The density of states near the Fermi level and work function of 12 films with (110) faces that contain silver have been calculated with PBEsol, using the unnamed plane-wave code. The results are collected in the following table.

```
crystal          crystal structure                     film  DOS within 0.2 eV of the Fermi level (states/eV per atom)  work function (eV)
SrZn2Ag(110)                P4/mmm                    7.3 Å                                                      0.567               3.129
SrAg2(110)                    Imma                    8.0 Å                                                      0.484               3.276
Li4Cd2AgAu(110)                  –   9 Å, Au at the surface                                                      0.491               3.829
Li2CdAg(110)                     –   9 Å, Ag at the surface                                                      0.533               3.834
In3Ag5Au(110)                    –  12 Å, In at the surface                                                      0.367               3.934
TiAl2Ag(110)                P4/mmm                    4.1 Å                                                      0.829               4.112
ZrAg5(110)                  P4/mmm                    6.2 Å                                                      0.532               4.234
Cu7Ag2(110)                      –  11 Å, Ag at the surface                                                      0.292               4.269
Ag2Au7(110)                      –  13 Å, Ag at the surface                                                      0.276               4.348
Ag8Au(110)                  I4/mmm                   12.2 Å                                                      0.309               4.388
AgAu5(110)                       –   8 Å, Au at the surface                                                      0.307               4.935
ZnCuAgPt(110)                    –   9 Å, Ag at the surface                                                      0.361               4.948
```

A tendency is seen for the work function to fall as the density of states near the Fermi level rises: a higher density of states near the Fermi level mostly goes with a smaller work function. An exception is found in TiAl2Ag(110) and SrAg2(110): the density of states near the Fermi level of TiAl2Ag(110) is higher (0.829 states/eV per atom against 0.484 states/eV per atom), yet its work function is larger (4.112 eV against 3.276 eV). For In3Ag5Au(110) and ZnCuAgPt(110), the densities of states near the Fermi level of 0.367 states/eV per atom and 0.361 states/eV per atom are close, whereas the work functions, 3.934 eV and 4.948 eV, are not.